Phosphorus vacancies and their outward shift of the neighbours and maximum gap near the Fermi level

For 14 phosphorus vacancies, the table gives the outward shift of the neighbours and maximum gap near the Fermi level. The calculations used PBEsol as implemented in VASP 6.6.1.

```
crystal     crystal structure                                                                                      defect  mean outward shift of neighbours (Å)  max. gap near the Fermi level (eV)
AlGa2P3                 I-4m2                                                  P vacancy (next to 4 Ga), cell of 29 atoms                                 -0.23                                0.95
Al4GaP5                    Cm                                                   P vacancy (site 2 of 5), cell of 29 atoms                                 -0.22                                1.00
Al4AsP3                   R3m                                                   P vacancy (site 2 of 6), cell of 47 atoms                                 -0.23                                0.52
Li8P2BrCl                P2/m                                                   P vacancy (site 2 of 2), cell of 23 atoms                                  0.03                                0.64
Ga3InAs2P2               Pmm2  P vacancy (next to 2 Ga and 2 In), +1% biaxial strain in the (001) plane, cell of 31 atoms                                 -0.18                                0.35
AlInAsP                  Pmm2                                                                 P vacancy, cell of 31 atoms                                 -0.18                                0.66
AlGa4In2P7               Imm2                                                   P vacancy (site 4 of 7), cell of 27 atoms                                 -0.21                                0.32
GaAlP2                   P3m1                                                   P vacancy (site 6 of 6), cell of 35 atoms                                 -0.22                                0.69
Cs3P2Cl9                P-3m1                                                                 P vacancy, cell of 27 atoms                                  0.16                                2.06
GaP               zinc blende                                                                 P vacancy, cell of 31 atoms                                 -0.19                                0.85
GaIn4P5                   R3m                                                   P vacancy (site 1 of 5), cell of 29 atoms                                 -0.31                                0.29
Al2AsP                  P-4m2                                                                 P vacancy, cell of 31 atoms                                 -0.21                                0.88
BP                zinc blende                                                                 P vacancy, cell of 53 atoms                                  0.13                                0.73
OsP2                     Pnnm                                                                 P vacancy, cell of 23 atoms                                  0.15                                0.55
```

Of all entries, the P vacancy in Cs3P2Cl9 has the largest maximum gap near the Fermi level (2.06 eV). The P vacancy in GaIn4P5 has the smallest (0.29 eV). Across the table, the maximum gap near the Fermi level does not predict the outward shift of the neighbours in any clear way. The 4 crystals that contain indium have a mean maximum gap near the Fermi level of 0.41 eV. The others have a mean of 0.89 eV.